Crystals that contain arsenic: maximum zone-centre phonon frequency without LO shift and mean nearest-neighbour distance

For 9 crystals that contain arsenic, the table reports the maximum zone-centre phonon frequency without LO shift and mean nearest-neighbour distance, computed at the LDA level in VASP 6.6.1.

```
crystal       structure  max. phonon at Γ, no LO shift (cm⁻¹)  mean nearest-neighbour distance (Å)
AlCoNiAs         Pmc2_1                                383.30                                2.305
AlGaIn4As6         P3m1                                357.18                                2.523
FeAs        zinc blende                                344.87                                2.223
NaAs3              R-3m                                339.94                                2.424
In2AsP           Pmn2_1                                322.54                                2.546
GaAs        zinc blende                                269.87                                2.430
Zn2AsBr            P3m1                                251.96                                2.408
GaIn2SbAs2         P3m1                                244.85                                2.561
SrAgAs         P6_3/mmc                                192.13                                2.804
```

Of the crystals listed, AlCoNiAs has the highest maximum zone-centre phonon frequency without LO shift (383.30 cm⁻¹) and SrAgAs the lowest (192.13 cm⁻¹). The mean nearest-neighbour distance and the maximum zone-centre phonon frequency without LO shift broadly move in opposite directions: where the mean nearest-neighbour distance is larger, the maximum zone-centre phonon frequency without LO shift is usually lower. AlGaIn4As6 and Zn2AsBr run against the tendency: with a mean nearest-neighbour distance of 2.523 Å against 2.408 Å, AlGaIn4As6 has the larger mean nearest-neighbour distance, whereas its maximum zone-centre phonon frequency without LO shift, 357.18 cm⁻¹ against 251.96 cm⁻¹, is higher. Although their mean nearest-neighbour distance is almost equal, 2.546 Å for In2AsP and 2.561 Å for GaIn2SbAs2, the maximum zone-centre phonon frequency without LO shift differs markedly: 322.54 cm⁻¹ against 244.85 cm⁻¹.